**Calculated minimum direct gap, ionisation energy and electron affinity of films with (110) faces**

Minimum direct gap, ionisation energy and electron affinity, calculated with PBE+D3(BJ) in GPAW 26.7.0, for 7 films with (110) faces. Values are below. Structures were relaxed beforehand with a different method, LDA.

```
crystal	crystal structure	film	minimum direct gap (eV)	ionisation energy (eV)	electron affinity (eV)
MgO(110)	–	8 Å, Mg at the surface	3.1	5.44	2.60
SiS2(110)	I-42d	13.3 Å	2.4	6.67	4.31
Mg3Cd2O5(110)	–	8 Å, Cd at the surface	1.0	5.26	4.34
SiO2(110)	C222_1	12.9 Å	2.3	6.77	4.42
Si2N2O(110)	Cmc2_1	18.7 Å	3.8	6.47	2.68
GaSb(110)	zinc blende	8.6 Å	1.1	4.51	3.93
BeSe(110)	zinc blende	7.2 Å	4.5	5.93	1.58
```

Where the electron affinity is larger, the minimum direct gap is mostly smaller. Not all pairs follow. For SiS2(110), electron affinity is 4.31 eV and minimum direct gap is 2.4 eV. For GaSb(110), electron affinity is 3.93 eV and minimum direct gap is 1.1 eV. So the larger electron affinity comes with the larger minimum direct gap here.